Using CP2K 2026.2 with PBEsol, we computed the volume per atom and band gap of 12 crystals that contain rubidium. The results are listed in the table.

```
crystal        structure  volume per atom (Å³)  band gap (eV)
RbIn3Se2          P6/mmm                28.728           0.00
Rb2InAgBr6         Fm-3m                32.532           0.00
CsRbTl2Cl6         F-43m                33.663           0.58
RbAu3Se2           P-3m1                27.987           0.89
RbAg3Cl4           Pm-3m                23.920           0.91
RbNiCl3         P6_3/mmc                23.964           1.00
CsRbIn2Cl6         F-43m                32.166           1.04
Rb2PdC2            P-3m1                26.339           1.44
Rb2O        antifluorite                25.402           1.53
RbTl2BiI6          Fm-3m                51.810           2.23
RbLaTiO4            I4mm                16.373           2.51
RbCl           rock salt                35.616           4.77
```

The band gap and the volume per atom did not appear to be related in any clear way.

These calculations did not show whether all of these crystals can actually be made, and some of them exist only on paper.